# The distance to the site's neighbours and change in volume per atom of copper-doped crystals that contain gold from calculation

Listed below are the distance to the site's neighbours and change in volume per atom of 12 copper-doped crystals that contain gold. All values were calculated with PET-OMat-S in UPET 0.3.1.

| crystal | crystal structure | defect | mean distance to neighbours (Å) | change in volume (%) |
|---|---|---|---|---|
| Ba3Zn2Au2P4 | P-3m1 | Cu-doped, cell of 44 atoms | 2.5554 | −0.552 |
| ZnGaAu | P-62m | Cu-doped, cell of 27 atoms | 2.6139 | −1.768 |
| AuPd | R-3m | Cu-doped, cell of 32 atoms | 2.8111 | −1.049 |
| In2CoAu2 | P3m1 | Cu-doped, cell of 30 atoms | 2.8356 | −1.298 |
| MnAlFeAu | F-43m | Cu-doped, cell of 32 atoms | 2.5337 | −1.567 |
| Au | fcc | Cu-doped, cell of 27 atoms | 2.8850 | −1.024 |
| Ta3Au | Pm-3n | Cu-doped, cell of 32 atoms | 2.8569 | −0.750 |
| AuPt | WC type | Cu-doped, cell of 36 atoms | 2.8190 | −0.957 |
| Ti3Au | Pm-3n | Cu-doped, cell of 32 atoms | 2.8220 | −0.732 |
| MgAu | CsCl type | Cu-doped, cell of 32 atoms | 2.8436 | −0.758 |
| Zr2Au | I4/mmm | Cu-doped, cell of 27 atoms | 3.0613 | −0.789 |
| AgAu3 | Cu3Au type | Cu-doped, cell of 32 atoms | 2.8829 | −0.997 |

No clear relation between change in volume per atom and distance to the site's neighbours appears in these data.